## Mean nearest-neighbour distance, minimum direct gap and density in crystals that contain antimony, computed values

Calculated values only: mean nearest-neighbour distance, minimum direct gap and density of 7 crystals that contain antimony, obtained with VASP 6.6.1 at the MS0 level.

<table>
<tr><th>crystal</th><th>mean nearest-neighbour distance (Å)</th><th>minimum direct gap (eV)</th><th>density (g/cm³)</th></tr>
<tr><td>AlB2SbP2 (P3m1)</td><td>2.127</td><td>1.3</td><td>3.8</td></tr>
<tr><td>GaB2SbP2 (P3m1)</td><td>2.116</td><td>1.2</td><td>4.6</td></tr>
<tr><td>InB2SbP2 (P3m1)</td><td>2.167</td><td>0.2</td><td>4.8</td></tr>
<tr><td>B3SbAsP (Imm2)</td><td>2.069</td><td>1.0</td><td>5.0</td></tr>
<tr><td>Ca2AuSb (Heusler)</td><td>3.248</td><td>0.3</td><td>6.3</td></tr>
<tr><td>Sr2AuSb (Heusler)</td><td>3.416</td><td>0.9</td><td>6.7</td></tr>
<tr><td>Ba2AuSb (Heusler)</td><td>3.573</td><td>1.1</td><td>7.0</td></tr>
</table>

- In general, density and mean nearest-neighbour distance go up together here, with a few departures.
- Not every pair fits. B3SbAsP has 5.0 g/cm³ for the density and AlB2SbP2 has 3.8 g/cm³, but the mean nearest-neighbour distance of B3SbAsP (2.069 Å) is smaller than that of AlB2SbP2 (2.127 Å).
- Between B3SbAsP (2.069 Å) and Ba2AuSb (3.573 Å) lies the whole spread of mean nearest-neighbour distance in this table.
- Going down the group, with one element exchanged at each step, the mean nearest-neighbour distance does not move in one direction: AlB2SbP2 2.127 Å, GaB2SbP2 2.116 Å, InB2SbP2 2.167 Å.